Crystals that contain barium, volume per atom, density and Young's modulus from calculation

This table gives volume per atom, density and Young's modulus for 10 crystals that contain barium, all values calculated with PBEsol in VASP.

| crystal | volume per atom (Å³) | density (g/cm³) | Young's modulus (GPa) |
|---|---|---|---|
| Ba4GeBr4 (P-43m) | 46.0 | 3.776 | 7.06 |
| BaMgGe (half-Heusler) | 31.8 | 4.073 | 24.26 |
| BaO (zinc blende) | 25.1 | 5.063 | 27.67 |
| K2BaS2 (P-3m1) | 31.7 | 2.932 | 35.49 |
| Ba4Sb2O (I4/mmm) | 35.7 | 5.381 | 56.27 |
| BaSrBrN (P2/m) | 26.2 | 5.043 | 59.72 |
| BaLiP (P6_3/mmc) | 24.7 | 3.931 | 75.11 |
| BaAlSi (P-6m2) | 26.9 | 3.963 | 93.46 |
| Ba3Al3Si2GeH3 (R3) | 20.4 | 4.235 | 97.56 |
| BaTaAsO2 (P4/mmm) | 17.7 | 7.991 | 186.69 |

Of the crystals listed, BaTaAsO2 has the highest Young's modulus (186.69 GPa) and Ba4GeBr4 the lowest Young's modulus (7.06 GPa). Crystals with a higher Young's modulus generally have a smaller volume per atom. Although the Young's modulus of Ba4Sb2O is higher than that of BaO (56.27 GPa against 27.67 GPa), its volume per atom is larger (35.7 Å³ against 25.1 Å³).